Net spin moment per atom, degree of spin polarisation near the Fermi level and density of states near the Fermi level of crystals that contain nickel

For 9 crystals that contain nickel, this entry gives net spin moment per atom, degree of spin polarisation near the Fermi level and density of states near the Fermi level as obtained from r2SCAN calculations in VASP 6.6.1. The crystal structures had been relaxed with PBEsol before these calculations. Mean atomic masses in the table come directly from the formulas, not from the calculations.

```
crystal	structure	mean atomic mass (u)	net moment per atom (μB)	degree of spin polarisation (%)	DOS within 0.2 eV of the Fermi level (states/eV per atom)
Fe2CoNi	Cmcm	57	2.1	54	0.55
Mn2Co3Ni3	Pmm2	58	1.7	32	0.72
FeCo4Ni	P3m1	58	1.7	61	0.65
FeCo3Ni3Pt	P4mm	75	1.4	67	0.80
CoNi2Ru	F-43m	69	1.3	66	0.87
Co2NiCu	R3m	60	1.0	65	0.79
MnNi3PdPt3	P4mm	115	0.9	38	0.77
CoNi3PdPt3	P-4m2	116	0.7	65	0.89
CoNiSn	P3m1	79	0.4	31	0.55
```

The degree of spin polarisation near the Fermi level ranges from 31 % for CoNiSn to 67 % for FeCo3Ni3Pt. In most cases, a crystal whose density of states near the Fermi level is higher also has a higher degree of spin polarisation near the Fermi level. Against the trend, Mn2Co3Ni3 combines a higher density of states near the Fermi level than Fe2CoNi (0.72 states/eV per atom versus 0.55 states/eV per atom) with a lower degree of spin polarisation near the Fermi level (32 % versus 54 %).